# Table of distance to the site's neighbours and change in volume per atom for bismuth-doped crystals

For 9 bismuth-doped crystals, I ran PBE calculations in GPAW 26.7.0 and collected the distance to the site's neighbours and change in volume per atom in the table below.

| crystal | crystal structure | defect | mean distance to neighbours (Å) | change in volume (%) |
|---|---|---|---|---|
| SiGe3 | R3m | Bi-doped, cell of 28 atoms | 2.741 | 3.543 |
| SiC | P6_3mc | Bi-doped, cell of 48 atoms | 2.161 | 2.709 |
| GeS | R3m | Bi-doped, −3% biaxial strain in the (0001) plane, cell of 32 atoms | 2.792 | 2.680 |
| GaAs | zinc blende | Bi-doped, cell of 32 atoms | 2.691 | 2.322 |
| GeSn | zinc blende | Bi-doped, cell of 32 atoms | 2.810 | 1.534 |
| Si3Ge3Sn2 | Cm | Bi-doped, cell of 32 atoms | 2.754 | 1.348 |
| HfSiC2 | R3m | Bi-doped, +2.25% biaxial strain in the (0001) plane, cell of 28 atoms | 2.290 | 1.180 |
| Si3Ge4Pb | Amm2 | Bi-doped, cell of 32 atoms | 2.720 | 1.048 |
| ZnHgTeSe | Pmm2 | Bi-doped, cell of 32 atoms | 2.780 | 0.341 |

Bi-doped SiGe3 has the largest change in volume per atom in the table at 3.543 %, and Bi-doped ZnHgTeSe the smallest change in volume per atom at 0.341 %. In this table the change in volume per atom and the distance to the site's neighbours show no clear relation. Compare Bi-doped SiC and Bi-doped GeS: almost equal in change in volume per atom (2.709 % vs. 2.680 %), yet the distance to the site's neighbours differs clearly (2.161 Å vs. 2.792 Å).